# Crystals of space group R3m that contain nitrogen: longitudinal speed of sound and Poisson's ratio

For 13 crystals of space group R3m that contain nitrogen I give here the longitudinal speed of sound and Poisson's ratio. The values come from my own calculations with PET-MAD-S 1.6, run in UPET.

```json
[
  {"crystal": "ZrTi2Nb2N5", "longitudinal speed of sound (km/s)": 7.35, "Poisson's ratio": 0.3130},
  {"crystal": "TiTa2NbN4", "longitudinal speed of sound (km/s)": 5.84, "Poisson's ratio": 0.3118},
  {"crystal": "ZrMoCN", "longitudinal speed of sound (km/s)": 7.37, "Poisson's ratio": 0.3020},
  {"crystal": "HfMoCN", "longitudinal speed of sound (km/s)": 6.17, "Poisson's ratio": 0.3017},
  {"crystal": "TiMoCN", "longitudinal speed of sound (km/s)": 7.98, "Poisson's ratio": 0.2984},
  {"crystal": "HfVSiN", "longitudinal speed of sound (km/s)": 5.71, "Poisson's ratio": 0.2962},
  {"crystal": "InAlN2", "longitudinal speed of sound (km/s)": 7.15, "Poisson's ratio": 0.2899},
  {"crystal": "YAlGa2N4", "longitudinal speed of sound (km/s)": 7.71, "Poisson's ratio": 0.2875},
  {"crystal": "Ti4MoC2N3", "longitudinal speed of sound (km/s)": 8.69, "Poisson's ratio": 0.2660},
  {"crystal": "ZrSi3GeSnN8", "longitudinal speed of sound (km/s)": 8.68, "Poisson's ratio": 0.2495},
  {"crystal": "ScAl2InN4", "longitudinal speed of sound (km/s)": 8.72, "Poisson's ratio": 0.2396},
  {"crystal": "Y2Sc4InN7", "longitudinal speed of sound (km/s)": 7.97, "Poisson's ratio": 0.2056},
  {"crystal": "AlB4N5", "longitudinal speed of sound (km/s)": 13.55, "Poisson's ratio": 0.1925}
]
```

I see a general tendency for the Poisson's ratio to be lower in crystals whose longitudinal speed of sound is higher. ZrTi2Nb2N5 has a higher longitudinal speed of sound than HfVSiN (7.35 km/s against 5.71 km/s), yet its Poisson's ratio is higher: 0.3130 against 0.2962.

Likewise, Ti4MoC2N3 runs against the tendency when set beside Y2Sc4InN7: its longitudinal speed of sound is higher (8.69 km/s against 7.97 km/s), while its Poisson's ratio is higher (0.2660 against 0.2056). A mean Poisson's ratio of 0.2450 for the 3 crystals that contain indium stands against a mean of 0.2819 for all others. A near match in longitudinal speed of sound (7.98 km/s for TiMoCN, 7.97 km/s for Y2Sc4InN7) does not bring a match in Poisson's ratio, which is 0.2984 and 0.2056 respectively. The Poisson's ratio changes direction along the series TiMoCN 0.2984, ZrMoCN 0.3020, HfMoCN 0.3017, in which only one element moves down its group.